**Calculated volume per atom and band gap of crystals of space group Cm that contain iodine**

We report the volume per atom and band gap of 6 crystals of space group Cm that contain iodine, calculated at the LDA level with SIESTA. The mean atomic mass comes from the formula alone and needs no calculation.

| crystal | volume per atom (Å³) | mean atomic mass (u) | band gap (eV) |
|---|---|---|---|
| SrZrC2I2 | 23.14 | 76.11 | 0.0 |
| Y2C2IBr | 21.53 | 68.11 | 0.0 |
| Rb3Ge3I6BrCl2 | 34.37 | 92.43 | 0.3 |
| In2IBr | 31.49 | 109.11 | 0.7 |
| NbWI2N2 | 17.80 | 93.09 | 0.0 |
| Rb3Ge3I6Br2Cl | 34.87 | 95.40 | 0.4 |

Crystals with a larger band gap tend to have a higher mean atomic mass as well. Rb3Ge3I6BrCl2 and NbWI2N2 go against this trend: Rb3Ge3I6BrCl2 has the larger band gap of the two (0.3 eV against 0.0 eV), yet its mean atomic mass is lower (92.43 u against 93.09 u).